Table of band gaps for crystals of space group R-3c that contain oxygen

Below are 7 crystals of space group R-3c that contain oxygen with their band gaps. The values come from LDA calculations in ABINIT 10.8.3. Before these calculations, the structures were relaxed with PBE. The mean atomic mass is fixed by the formula and is not an output of the calculations. Bear in mind that LDA usually gives band gaps below the measured values.

| crystal | band gap (eV) | mean atomic mass (u) |
|---|---|---|
| Al2O3 | 5.85 | 20.4 |
| Y2O3 | 4.34 | 45.2 |
| Sc2O3 | 4.07 | 27.6 |
| LiNbO3 | 2.45 | 29.6 |
| Ga2O3 | 2.30 | 37.5 |
| In2O3 | 0.83 | 55.5 |
| WO3 | 0.57 | 58.0 |

On the whole, the band gap is smaller where the mean atomic mass is higher. Compare Y2O3 with LiNbO3: the mean atomic mass is 45.2 u and 29.6 u respectively, so Y2O3 has the higher mean atomic mass, yet its band gap is larger (4.34 eV against 2.45 eV).